### A table of crystals of space group I-4 that contain nitrogen with formation energy, volume per atom and band gap

This table lists 6 crystals of space group I-4 that contain nitrogen. For each one it gives the formation energy, volume per atom and band gap. All values were calculated with r2SCAN in VASP.

| crystal | formation energy (eV/atom) | volume per atom (Å³) | band gap (eV) |
|---|---|---|---|
| ScAlIn2N4 | -0.9146 | 13.868 | 2.069 |
| Ga4As2PN | -0.4055 | 18.707 | 0.802 |
| ZnSi2GeN4 | -0.5426 | 11.241 | 0.000 |
| YAlIn2N4 | -0.8500 | 14.709 | 1.548 |
| In4As2PN | -0.2456 | 23.956 | 0.000 |
| YAlGa2N4 | -1.0678 | 12.621 | 2.465 |

- Average the band gap over the 3 crystals that contain aluminium. You get 2.027 eV. Over the rest, 0.267 eV.
- The formation energy and the band gap mostly pull in opposite directions. The crystals with the higher formation energy tend to have the smaller band gap.
- Here's an exception. The formation energy of Ga4As2PN, -0.4055 eV/atom, is higher than the -0.5426 eV/atom of ZnSi2GeN4. Even so, the band gap of Ga4As2PN is larger: 0.802 eV, where ZnSi2GeN4 has 0.000 eV.